The table lists the outward shift of the neighbours, gap between filled and empty levels and maximum shift of a host atom of 11 oxygen vacancies, calculated with PBEsol in VASP.

| crystal | crystal structure | defect | mean outward shift of neighbours (Å) | gap between filled and empty levels (eV) | max. shift of a host atom (Å) |
|---|---|---|---|---|---|
| La2Ti2SiO9 | C2/m | O vacancy (site 7 of 7), cell of 27 atoms | 0.104 | 0.0 | 0.11 |
| BaSr4O5 | Immm | O vacancy (site 3 of 3), cell of 29 atoms | 0.086 | 0.0 | 0.10 |
| Cd2SnO4 | Pbam | O vacancy (1-fold site), cell of 27 atoms | −0.078 | 0.0 | 0.08 |
| ScGa2InO6 | P-3m1 | O vacancy (next to 1 Ga and 3 In), cell of 29 atoms | −0.038 | 1.1 | 0.19 |
| ZnHgSeSO8 | Pm | O vacancy (site 3 of 6), cell of 23 atoms | −0.191 | 1.8 | 0.26 |
| Hf2SiSnO8 | Imm2 | O vacancy (site 4 of 4), cell of 23 atoms | −0.102 | 2.1 | 0.81 |
| BaO2 | I4/mmm | O vacancy, cell of 23 atoms | −0.440 | 2.2 | 0.44 |
| MgScGaO4 | Imma | O vacancy (next to 2 Ga, 1 Mg and 1 Sc), cell of 27 atoms | −0.011 | 2.3 | 0.68 |
| BaTaSbO6 | P312 | O vacancy, cell of 26 atoms | 0.104 | 2.3 | 0.54 |
| Al2SiO5 | Pnma | O vacancy (next to 3 Al), cell of 31 atoms | −0.090 | 3.2 | 0.28 |
| Si3GeO8 | C2 | O vacancy (site 4 of 4), cell of 23 atoms | −0.304 | 4.6 | 0.79 |

A larger gap between filled and empty levels is, for the most part, accompanied by a larger maximum shift of a host atom. The tendency does not hold for the O vacancy in Al2SiO5 and the O vacancy in Hf2SiSnO8. Although the O vacancy in Al2SiO5 has a larger gap between filled and empty levels (3.2 eV, against 2.1 eV for the O vacancy in Hf2SiSnO8), its maximum shift of a host atom of 0.28 Å is smaller than the 0.81 Å of the O vacancy in Hf2SiSnO8.